The following table gives the density of states near the Fermi level and work function for 19 films with (110) faces. Every entry is the result of a PBEsol calculation performed with VASP 6.6.1.

| crystal | crystal structure | film | DOS within 0.2 eV of the Fermi level (states/eV per atom) | work function (eV) |
|---|---|---|---|---|
| WO2(110) | – | 10 Å, O at the surface | 0.352 | 4.90 |
| AlCu(110) | P4/mmm | 4.0 Å | 0.359 | 4.57 |
| AlCu2Ag2(110) | I4mm | 6.3 Å | 0.371 | 4.63 |
| Zr3Si2Ge(110) | – | 10 Å, Ge at the surface | 0.397 | 4.40 |
| LiZn2CdPt4(110) | – | 8 Å, Li at the surface | 0.415 | 4.43 |
| Hf2Ni3Si4(110) | Cmce | 9.6 Å | 0.422 | 4.51 |
| PbBi(110) | P4/mmm | 4.9 Å | 0.466 | 3.55 |
| CoSi2(110) | – | 10 Å, Co at the surface | 0.482 | 4.78 |
| TiTaSi3Ge(110) | – | 8 Å, Ge at the surface | 0.538 | 4.26 |
| CoNiSi2(110) | P4/mmm | 7.8 Å | 0.585 | 4.87 |
| Al3CoNi2(110) | P4/mmm | 6.0 Å | 0.622 | 4.83 |
| TiVSi4(110) | F222 | 4.0 Å | 0.678 | 4.03 |
| Ta2AlCu(110) | Pmmm | 9.2 Å | 0.796 | 4.69 |
| VPtSi(110) | – | 8 Å, Si at the surface | 0.811 | 4.63 |
| TiIn(110) | P4/mmm | 10.5 Å | 0.993 | 4.16 |
| Ca5Mg2(110) | – | 14 Å, Mg at the surface | 1.081 | 3.37 |
| VRuSi(110) | half-Heusler | 8.0 Å | 1.240 | 4.26 |
| VIr(110) | – | 8 Å, Ir at the surface | 1.312 | 4.91 |
| Ni2CuIr(110) | Pmmm | 4.2 Å | 1.853 | 5.25 |

No crystal in the table exceeds Ni2CuIr(110) in density of states near the Fermi level (1.853 states/eV per atom), and none falls below WO2(110) (0.352 states/eV per atom). The work function gives little indication of the density of states near the Fermi level here. The two do not appear to be related in any clear way. Averaged over the 4 crystals that contain vanadium, the density of states near the Fermi level is 1.010 states/eV per atom. For the remaining crystals the mean is 0.649 states/eV per atom. WO2(110) and VIr(110) have nearly the same work function, 4.90 eV and 4.91 eV, but clearly different densities of states near the Fermi level: 0.352 states/eV per atom and 1.312 states/eV per atom.